# Results for crystals of space group C2/m that contain nitrogen: band gap and formation energy

The following 17 crystals of space group C2/m that contain nitrogen are shown with band gap and formation energy. The calculations used PBE and were run in the unnamed plane-wave code.

| crystal | band gap (eV) | formation energy (eV/atom) |
|---|---|---|
| TaNb4N5 | 0.000 | -0.95 |
| Nb3Cr2N5 | 0.000 | -0.74 |
| Al2GaIn3N6 | 1.147 | -0.10 |
| Y2Sc3GaN6 | 0.483 | -1.42 |
| Ti2NbN3 | 0.000 | -1.47 |
| Y2ScAl3N6 | 0.790 | -1.28 |
| Y2Sc3AlN6 | 0.245 | -1.58 |
| Hf5Nb2N7 | 0.000 | -1.48 |
| HfNb5N6 | 0.000 | -1.11 |
| Zr3CN2 | 0.000 | -1.50 |
| Sc4AlN5 | 0.257 | -1.69 |
| NbMo3N4 | 0.000 | -0.54 |
| Y2Sc3InN6 | 0.733 | -1.41 |
| HfTa5N6 | 0.000 | -1.00 |
| Li2PdPt2SN8 | 0.000 | 0.75 |
| HfNbN2 | 0.000 | -1.35 |
| Nb3CN2 | 0.000 | -0.88 |

Li2PdPt2SN8 has the highest formation energy in the table, 0.75 eV/atom. Sc4AlN5 has the lowest formation energy, -1.69 eV/atom. Knowing the band gap of a crystal here says little about its formation energy.

Not all of these crystals may be possible to make. The calculations do not show this. Some are known only on paper.